Computed band gap and electron affinity across sheets that contain tellurium

This page gives calculated band gap and electron affinity for 8 sheets that contain tellurium. The calculations were done in VASP 6.6.1 at the SCAN level. The structures used here come from an earlier relaxation with r2SCAN.

| crystal | band gap (eV) | electron affinity (eV) |
|---|---|---|
| AlGa3Te4 | 1.3 | 3.90 |
| Pt3Te4S2 | 0.5 | 4.26 |
| Al3GaTe4 | 1.6 | 3.48 |
| AlTe | 1.8 | 3.24 |
| AlGaTe2 | 1.6 | 3.57 |
| Hf2TeSeS2 | 0.3 | 5.17 |
| GaTe | 1.2 | 4.00 |
| Pt3Te2Se2S2 | 0.9 | 4.34 |

The electron affinity ranges from 3.24 eV for AlTe up to 5.17 eV for Hf2TeSeS2. On the whole, the band gap and the electron affinity move in opposite directions: a larger band gap tends to come with a smaller electron affinity.

Pt3Te2Se2S2 and Pt3Te4S2 go the other way. Although the band gap of Pt3Te2Se2S2 (0.9 eV) is larger than that of Pt3Te4S2 (0.5 eV), the electron affinity of Pt3Te2Se2S2 (4.34 eV) is larger than that of Pt3Te4S2 (4.26 eV). Crystals that contain sulfur (3 of them) have a mean electron affinity of 4.59 eV, compared with 3.64 eV for the others.